### Maximum atomic spin moment and formation energy of crystals of space group P4/mmm that contain nickel

Calculations with LDA in GPAW 26.7.0 give the maximum atomic spin moment and formation energy of 8 crystals of space group P4/mmm that contain nickel, collected in the table below. The mean atomic mass is not a result of the calculations. It follows directly from the chemical formula.

```
crystal   max. spin moment of an atom (μB)  formation energy (eV/atom)  mean atomic mass (u)
Mn3CoNi8                             2.666                      -0.016                 57.77
CoNiC2                               0.673                       1.258                 35.41
MnZn2Ni                              2.399                      -0.039                 61.10
MnNi6Sn                              2.663                      -0.120                 65.73
MnAl2Ni                              1.856                      -0.441                 41.90
MnFeNi6                              2.781                      -0.049                 57.87
Al2GaNi9                             0.180                      -0.421                 54.33
FeNi                                 2.277                      -0.038                 57.27
```

CoNiC2 tops the list for formation energy with 1.258 eV/atom, while MnAl2Ni comes last with -0.441 eV/atom. As for maximum atomic spin moment and formation energy, the table gives no sign that one tracks the other.